Crystals of space group Fddd: calculated lattice parameter a and density

The table lists the lattice parameter a and density of 9 crystals of space group Fddd, calculated with PBEsol in GPAW. Unlike the other columns, the mean atomic mass is not calculated but taken from the formula.

```
crystal     a (Å)  mean atomic mass (u)  density (g/cm³)
Al2Ru      4.7073                    52            6.238
GeO2       5.0511                    35            3.424
Ga2Ru      4.7321                    80            9.538
K2Pd3Se4   6.3006                    79            5.329
TaGe2      4.9703                   109           11.327
Al2Co      4.6882                    38            4.592
SnO2       5.6436                    50            3.671
Cd2Co      5.1595                    95            9.251
Na2Pd3Se4  6.5557                    76            5.727
```

The table shows no clear relation between the density and the lattice parameter a. The lattice parameter a ranges from 4.6882 Å for Al2Co to 6.5557 Å for Na2Pd3Se4.